## Density of states near the Fermi level and mean nearest-neighbour distance for a set of crystals that contain lithium

The entries in the table are the density of states near the Fermi level and mean nearest-neighbour distance of 10 crystals that contain lithium, computed with LDA in SIESTA.

```
crystal,structure,DOS within 0.2 eV of the Fermi level (states/eV per atom),mean nearest-neighbour distance (Å)
LiScAuSn,F-43m,0.517,2.83
LiGa2Rh,Heusler,0.378,2.58
Li2InNi,F-43m,0.446,2.61
Li2InPt,F-43m,0.341,2.70
LiSc2Ir,Heusler,0.602,2.76
LiIn2Ir,Heusler,0.359,2.77
Li3PtSn4,P2/m,0.373,2.65
LiAl2Ni,Heusler,0.243,2.50
LiAl7,P-6m2,0.373,2.81
LiGa2Co,Heusler,0.509,2.48
```

Of the crystals listed, LiScAuSn has the largest mean nearest-neighbour distance, 2.83 Å, and LiGa2Co the smallest, 2.48 Å. The density of states near the Fermi level does not follow the mean nearest-neighbour distance in any recognisable way here. In mean nearest-neighbour distance, LiSc2Ir and LiIn2Ir hardly differ (2.76 Å against 2.77 Å). In density of states near the Fermi level, however, they are well apart, at 0.602 states/eV per atom and 0.359 states/eV per atom.